Below are calculated band gaps for 8 crystals that contain bismuth. The values come from revPBE+D3(BJ) calculations run in VASP 6.6.1. The column for mean atomic mass is derived from the formula alone. Measured band gaps are usually larger than those from revPBE+D3(BJ).

| crystal | band gap (eV) | mean atomic mass (u) |
|---|---|---|
| LiBiO2 (R-3m) | 1.28 | 61.98 |
| KBiO2 (R-3m) | 1.02 | 70.02 |
| In2Ag3BiO6 (C2/m) | 1.81 | 71.52 |
| RbBiO2 (R-3m) | 0.92 | 81.61 |
| AgBiO2 (R-3m) | 1.01 | 87.21 |
| AlInBiP (Pmm2) | 0.00 | 95.44 |
| SnPbBi2 (R3m) | 0.00 | 185.97 |
| TlBi (CsCl type) | 0.00 | 206.68 |

Band gap and mean atomic mass mostly move in opposite directions in this set. In2Ag3BiO6 and LiBiO2 do not follow this: In2Ag3BiO6 has the larger band gap (1.81 eV against 1.28 eV), but its mean atomic mass is higher (71.52 u against 61.98 u). Crystals that contain oxygen, 5 in total, average 1.21 eV in band gap. The remaining crystals average 0.00 eV.